# Computed band gap, ionisation energy and electron affinity of selected films with (001) faces that contain selenium

Below are the band gap, ionisation energy and electron affinity of 9 films with (001) faces that contain selenium, each obtained from an HSE06@PBE calculation in GPAW. Structures: relaxed with r2SCAN before these calculations.

| crystal | crystal structure | film | band gap (eV) | ionisation energy (eV) | electron affinity (eV) |
|---|---|---|---|---|---|
| LuAgSe2(001) | P2_12_12_1 | 13.4 Å | 2.29 | 6.45 | 4.2 |
| RuSe2(001) | Pa-3 | 9.0 Å | 1.41 | 5.50 | 4.1 |
| Pb4TeSe2S(001) | C2/m | 14.2 Å | 1.64 | 5.63 | 4.0 |
| PbSe(001) | rock salt | 9.2 Å | 1.24 | 4.78 | 3.5 |
| Pb2TeSe(001) | C2/m | 21.8 Å | 0.87 | 4.35 | 3.5 |
| MgSe(001) | rock salt | 13.6 Å | 2.71 | 5.85 | 3.1 |
| KHgSe(001) | C2/m | 7.2 Å | 1.50 | 3.71 | 2.2 |
| CaSe(001) | rock salt | 5.9 Å | 3.66 | 5.49 | 1.8 |
| Cs2Se(001) | Pnma | 21.4 Å | 2.37 | 3.45 | 1.1 |

Where the electron affinity is larger, the ionisation energy is usually higher too. RuSe2(001) has a larger electron affinity than MgSe(001) (4.1 eV against 3.1 eV). Its ionisation energy is nevertheless lower: 5.50 eV against 5.85 eV. Of all entries, LuAgSe2(001) shows the highest ionisation energy (6.45 eV) and Cs2Se(001) the lowest ionisation energy (3.45 eV).